## Results for crystals of four elements: birefringence, formation energy and density

We calculated birefringence, formation energy and density for 9 crystals of four elements. The runs used PBE+D3(BJ) in VASP. Results are in the table. The mean atomic mass is not a calculated result. It follows from the formula.

| crystal | structure | mean atomic mass (u) | birefringence, extraordinary less ordinary index | formation energy (eV/atom) | density (g/cm³) |
|---|---|---|---|---|---|
| Na2CaH2Cl2 | P4/mmm | 22.7 | -0.063 | -1.17 | 1.67 |
| Rb2CaH2Cl2 | P4/mmm | 40.6 | -0.075 | -1.34 | 2.42 |
| ZrMoTeO8 | P3m1 | 40.3 | -0.138 | -1.92 | 3.97 |
| SbAsI3Cl3 | P3 | 85.5 | -0.426 | -0.70 | 4.11 |
| BiSbI3Cl3 | P3 | 102.2 | -0.426 | -0.86 | 4.72 |
| CdMoTeO6 | P-42_1m | 48.0 | -0.243 | -1.57 | 5.63 |
| LaY3I4O4 | I4mm | 81.4 | -0.172 | -2.96 | 5.65 |
| La3YI4O4 | I4mm | 89.8 | -0.142 | -2.99 | 5.93 |
| LuScI2O2 | P4mm | 84.3 | -0.264 | -2.83 | 6.57 |

The trend is negative. Crystals whose birefringence is higher usually show a lower mean atomic mass. The trend fails for La3YI4O4 and CdMoTeO6. Of the two, La3YI4O4 has the higher birefringence, at -0.142 against -0.243. Yet its mean atomic mass of 89.8 u is higher than the 48.0 u of CdMoTeO6. The 5 crystals that contain iodine have a mean birefringence of -0.286. The others average -0.130.